## Values of Fermi velocity and density of states near the Fermi level for crystals that contain lanthanum

Calculations with r2SCAN in VASP 6.6.1 gave Fermi velocity and density of states near the Fermi level for 6 crystals that contain lanthanum. The table collects the results. These calculations start from structures relaxed with PBEsol. Mean atomic masses come from the chemical formula alone.

| crystal | structure | mean atomic mass (u) | mean Fermi velocity (×10⁵ m/s) | DOS within 0.2 eV of the Fermi level (states/eV per atom) |
|---|---|---|---|---|
| LaInN2 | P4/mmm | 70.4 | 2.8 | 0.3 |
| La2CF | R-3m | 77.2 | 5.9 | 0.3 |
| LaNiC2 | Amm2 | 55.4 | 3.1 | 0.5 |
| LaO | rock salt | 77.5 | 7.4 | 0.5 |
| LaAu | Cmcm | 167.9 | 4.9 | 0.6 |
| LaPd | Cmcm | 122.7 | 5.2 | 0.7 |

The table shows a tendency. As the mean atomic mass grows, the density of states near the Fermi level mostly grows as well. Compare La2CF with LaNiC2. The mean atomic mass of La2CF is higher: 77.2 u against 55.4 u. The density of states near the Fermi level of La2CF is lower: 0.3 states/eV per atom against 0.5 states/eV per atom. Compare La2CF and LaO. Their mean atomic mass is almost equal: 77.2 u and 77.5 u. Their density of states near the Fermi level is not: 0.3 states/eV per atom and 0.5 states/eV per atom.